Calculated density, mean nearest-neighbour distance and formation energy of crystals that contain mercury

Using UPET at the PET-OMat-S level, we obtained the density, mean nearest-neighbour distance and formation energy of 12 crystals that contain mercury, as listed below. The column of mean atomic masses follows from the composition alone and required no calculation.

| crystal | mean atomic mass (u) | density (g/cm³) | mean nearest-neighbour distance (Å) | formation energy (eV/atom) |
|---|---|---|---|---|
| HgGeAsN (P3m1) | 90.5 | 7.3 | 2.1260 | 0.3996 |
| Mn2HgGe (Pmmm) | 95.8 | 10.1 | 2.6878 | 0.1930 |
| HgPd3 (I4/mmm) | 130.0 | 13.0 | 2.8497 | -0.1292 |
| HgSn2Te2Se (P3m1) | 128.7 | 7.2 | 3.0699 | -0.2280 |
| AlHgSbS (R3m) | 95.3 | 5.5 | 2.4846 | -0.2631 |
| Zn2Hg2TeSeS2 (Pm) | 100.3 | 6.2 | 2.4691 | -0.3844 |
| La2ZnHg (Heusler) | 135.9 | 7.9 | 3.3300 | -0.3990 |
| Mn2CdHgS4 (P3m1) | 68.9 | 4.7 | 2.4761 | -0.4556 |
| MgZn2HgTe4 (Cm) | 108.3 | 5.5 | 2.7248 | -0.4807 |
| ZnCd2HgS4 (P3m1) | 77.4 | 5.2 | 2.4936 | -0.5333 |
| MgHgTeSe (Pmm2) | 107.9 | 5.6 | 2.7014 | -0.5991 |
| GdMgHgPt (F-43m) | 144.3 | 11.2 | 3.0327 | -0.6751 |

La2ZnHg shows the largest mean nearest-neighbour distance in the set, 3.3300 Å, and HgGeAsN the smallest, 2.1260 Å. With few exceptions, the mean atomic mass is higher where the mean nearest-neighbour distance is larger. Exceptions do occur. ZnCd2HgS4 has a larger mean nearest-neighbour distance than Zn2Hg2TeSeS2 (2.4936 Å against 2.4691 Å), yet its mean atomic mass is lower (77.4 u against 100.3 u). Likewise, Mn2CdHgS4 shows a larger mean nearest-neighbour distance than HgGeAsN (2.4761 Å and 2.1260 Å, respectively) but a mean atomic mass that is lower (68.9 u against 90.5 u). Similar mean nearest-neighbour distances do not guarantee similar mean atomic masses: Zn2Hg2TeSeS2 and Mn2CdHgS4 have mean nearest-neighbour distances of 2.4691 Å and 2.4761 Å but mean atomic masses of 100.3 u and 68.9 u.